# Distance to the site's neighbours and change in volume per atom of point defects in crystals that contain tin: calculated values

The table below gives the distance to the site's neighbours and change in volume per atom of 11 point defects in crystals that contain tin, calculated with PET-MAD-S 1.6 in UPET.

\begin{tabular}{lrrrr}
\hline
crystal & crystal structure & defect & mean distance to neighbours (Å) & change in volume (\%) \\
\hline
Si6SnC & P-42m & Sb-doped, cell of 32 atoms & 2.31 & 2.23 \\
Si3Ge2Sn & P3m1 & 25\% Pb & 2.65 & 0.88 \\
Ge3Sn2C & P3m1 & N-doped, cell of 24 atoms & 1.94 & 0.80 \\
Ag3Au3Sn2 & P-6m2 & Sb-doped, cell of 24 atoms & 3.04 & 0.65 \\
ZnSnAs2 & I-42d & Pb-doped, cell of 32 atoms & 2.71 & 0.61 \\
SiSn & R3m & 5\% Sb & 2.81 & 0.21 \\
Nb6SnPb & Pm-3 & In-doped, cell of 32 atoms & 2.98 & 0.07 \\
Cu3Ag3Sn2 & Pmm2 & 25\% In & 2.89 & -0.66 \\
CdSnP2 & I-42d & Ge-doped, cell of 40 atoms & 2.36 & -1.26 \\
ThPdSn & half-Heusler & Zr-doped, cell of 24 atoms & 2.82 & -2.22 \\
Si4GeSn2C5 & Pm & Al-doped, cell of 24 atoms & 2.13 & -2.94 \\
\hline
\end{tabular}

- In the table, Sb-doped Si6SnC has the largest change in volume per atom and Al-doped Si4GeSn2C5 the smallest change in volume per atom, with values of 2.23 % and −2.94 % respectively.
- Across these crystals, the distance to the site's neighbours and the change in volume per atom vary without any clear relation to each other.
- Although the distance to the site's neighbours of SiSn with 5% Sb and that of Zr-doped ThPdSn are almost equal, at 2.81 Å and 2.82 Å, their change in volume per atom differs clearly: 0.21 % against −2.22 %.